# Change in volume per atom and distance to the site's neighbours of point defects in crystals that contain zinc

Using VASP with PBEsol, the change in volume per atom and distance to the site's neighbours were calculated for 8 point defects in crystals that contain zinc, and the results are collected in the table below.

| crystal | crystal structure | defect | change in volume (%) | mean distance to neighbours (Å) |
|---|---|---|---|---|
| ZnCd5Te5Se | P3m1 | Sb-doped, cell of 36 atoms | -0.32 | 2.74 |
| MgZnSi2O6 | R3 | Bi-doped, cell of 40 atoms | 7.71 | 2.33 |
| HgZnTe2 | P-4m2 | 6.25% Bi | 0.15 | 2.72 |
| TiZn2O4 | P4_322 | Sb-doped, cell of 28 atoms | 2.51 | 2.01 |
| Cu2ZnSnSe4 | I-42m | Cd-doped, cell of 32 atoms | 2.82 | 2.62 |
| K4ZnP2 | R-3m | Se-doped, cell of 28 atoms | 1.78 | 2.34 |
| ZnCu2GeTe4 | I-42m | Au-doped, cell of 32 atoms | 0.12 | 2.68 |
| Mg6ZnO7 | R-3m | 14.3% N | 1.77 | 2.20 |

On the whole, the change in volume per atom tends to be smaller where the distance to the site's neighbours is larger. An exception is Cd-doped Cu2ZnSnSe4: its distance to the site's neighbours is larger than that of Mg6ZnO7 with 14.3% N (2.62 Å against 2.20 Å), yet its change in volume per atom is larger (2.82 % against 1.77 %).